Calculated densities of states near the Fermi level of crystals that contain aluminium

The following data cover 11 crystals that contain aluminium. Their densities of states near the Fermi level were calculated with optB88-vdW, using VASP. Each structure had first been relaxed with PBEsol. Mean atomic masses are taken from the formulae and do not come from the calculations.

```
crystal	DOS within 0.2 eV of the Fermi level (states/eV per atom)	mean atomic mass (u)
La6MgAl (P4/mmm)	1.290	110.6
Al3InPd2 (Fmm2)	0.407	68.1
Al3InCu2 (Fmm2)	0.349	53.8
AlGaMo4C2 (P-6m2)	0.553	63.1
Mn4AlGaC2 (P-6m2)	0.634	42.6
Al3InNi2 (Fmm2)	0.437	52.2
NbAl3 (I4/mmm)	0.129	43.5
Al3InAg2 (Fmm2)	0.377	68.6
AlSn3N (Pm-3m)	0.494	79.4
Al3InAu2 (Fmm2)	0.354	98.3
AlInAs2 (Amm2)	0.513	72.9
```

Of the crystals listed, La6MgAl has the highest density of states near the Fermi level (1.290 states/eV per atom) and NbAl3 the lowest density of states near the Fermi level (0.129 states/eV per atom). In this table the density of states near the Fermi level and the mean atomic mass show no clear relation. In the series Al3InCu2 0.349 states/eV per atom, Al3InAg2 0.377 states/eV per atom, Al3InAu2 0.354 states/eV per atom, the density of states near the Fermi level does not change in one direction down the group.